**Calculated band gaps of crystals that contain barium**

The following entries cover 11 crystals that contain barium. Their band gaps are calculated values, obtained with PBE0@PBE in GPAW. All structures used here had first been relaxed with PBEsol. Unlike the other columns, the mean atomic mass comes from the formula rather than from the calculations.

```
crystal    structure  band gap (eV)  mean atomic mass (u)
Ba2AsCl         R-3m           2.41                 96.26
BaSr2S3        P-3m1           3.91                 68.12
Ba2Cl3F        Pn-3m           7.78                 66.67
Ba2ZnO3         C2/c           5.42                 64.67
BaZr2PbO6       Pmm2           5.59                 62.30
BaZr2PbO6       I4mm           5.74                 62.30
BaO2          I4/mmm           4.66                 56.44
Ba3ReH7     P6_3/mmc           1.96                 55.02
Ba2CaTeO6      Fm-3m           5.84                 53.83
BaSrZr2O6      Fm-3m           5.77                 50.34
Ba2NaClO6      Fm-3m           3.66                 42.91
```

Sorting the crystals by band gap leaves the mean atomic mass without any clear pattern.